# Sheets that contain selenium: effective electron mass and energy above the bulk

We take 9 sheets that contain selenium and compare their effective electron mass and energy above the bulk, calculated with LDA using SIESTA 5.4.2.

```
crystal             form  electron mass (mₑ)  energy above the bulk (J/m²)
GaInSe2     single layer                 0.1                         0.225
In2SeS          3 layers                 0.2                         0.201
Ga2SeS          2 layers                 0.2                         0.210
In4Te2SeS   single layer                 0.2                         0.197
GeSn2Se3S3  single layer                 0.3                         0.306
HfPtSe3S    single layer                 0.4                         0.351
PtSnSe2S2   single layer                 0.4                         0.293
WSe2            2 layers                 0.5                         0.348
MoSe2           4 layers                 0.7                         0.323
```

- Looking at effective electron mass, the range runs from 0.1 mₑ for GaInSe2 up to 0.7 mₑ for MoSe2.
- As the effective electron mass goes up, the energy above the bulk mostly goes up with it.
- In2SeS breaks this: its effective electron mass is larger than that of GaInSe2, 0.2 mₑ against 0.1 mₑ, yet its energy above the bulk is lower, 0.201 J/m² against 0.225 J/m².
- MoSe2 and HfPtSe3S break the trend too: MoSe2 has the larger effective electron mass, 0.7 mₑ against 0.4 mₑ, yet its energy above the bulk is lower, 0.323 J/m² against 0.351 J/m².
- Split the table: the 3 crystals that contain indium average 0.2 mₑ in effective electron mass, the remaining ones 0.4 mₑ.